The table below lists the elastic constant C44, shear modulus and elastic constant C11 of 13 crystals that contain iron. All values were calculated with PET-OMat-S in UPET 0.3.1.

```
crystal          structure  C44 (GPa)  shear modulus (GPa)  C11 (GPa)
HfFe2          cubic Laves       74.9                   66      187.2
Sr2FeOsO6            Fm-3m       75.5                   78      254.5
MnFe6PdPt2            P4mm       98.4                   68      267.9
LiFe6Si4              R-3m       56.0                   73      309.3
Fe4Co3Pd             Im-3m      112.9                   35      170.3
MnFeCo2Ni2Pt2       P4/mmm      125.1                   87      260.2
MnFePd2              I-4m2       66.6                   45      169.9
MnFeNi2             P4/mmm      105.4                   51      179.8
MnFe3Ni3Pd            P4mm      102.9                   73      288.4
Fe3Ge                Fm-3m      115.9                   68      203.2
FePt                P4/mmm      191.1                  145      504.9
MnFe2Pt3            P4/mmm       95.2                   74      308.4
K2FeAgH6            P4/mmm       23.1                   26       89.9
```

Among these crystals, K2FeAgH6 had the lowest elastic constant C11 (89.9 GPa) and FePt the highest (504.9 GPa). Crystals with a higher shear modulus generally also had a higher elastic constant C11.

A comparison of MnFeCo2Ni2Pt2 and LiFe6Si4 gave a contrary result: MnFeCo2Ni2Pt2 had a higher shear modulus (87 GPa, against 73 GPa for LiFe6Si4), but its elastic constant C11 was lower (260.2 GPa, against 309.3 GPa). Among the crystals in the table, 4 contain platinum. Their mean elastic constant C11 was 335.3 GPa, while that of the others was 205.8 GPa.